**Table of mean nearest-neighbour distance and electronic permittivity for crystals of two elements**

I ran r2SCAN+D3(BJ) calculations in the unnamed code for 9 crystals of two elements, and the table collects the resulting mean nearest-neighbour distance and electronic permittivity.

| crystal | structure | mean nearest-neighbour distance (Å) | electronic relative permittivity |
|---|---|---|---|
| ZnS | P6_3mc | 2.321 | 5.423 |
| In2O3 | R-3c | 2.124 | 4.444 |
| Mg3P2 | Pn-3m | 2.579 | 6.906 |
| SrCl2 | Pnnm | 2.884 | 2.552 |
| Ge3N4 | I-43d | 1.841 | 5.274 |
| AlP | zinc blende | 2.363 | 7.344 |
| TiO2 | Fd-3m | 1.805 | 2.983 |
| BeBr2 | Ibam | 2.188 | 2.968 |
| SiC | P6_3mc | 1.878 | 6.596 |

In this table there is no clear relation between the mean nearest-neighbour distance and the electronic permittivity. A similar mean nearest-neighbour distance does not mean a similar electronic permittivity. Ge3N4 has 1.841 Å and TiO2 has 1.805 Å, yet the electronic permittivities are 5.274 and 2.983. The mean nearest-neighbour distance is largest for SrCl2, with 2.884 Å, and smallest for TiO2, with 1.805 Å.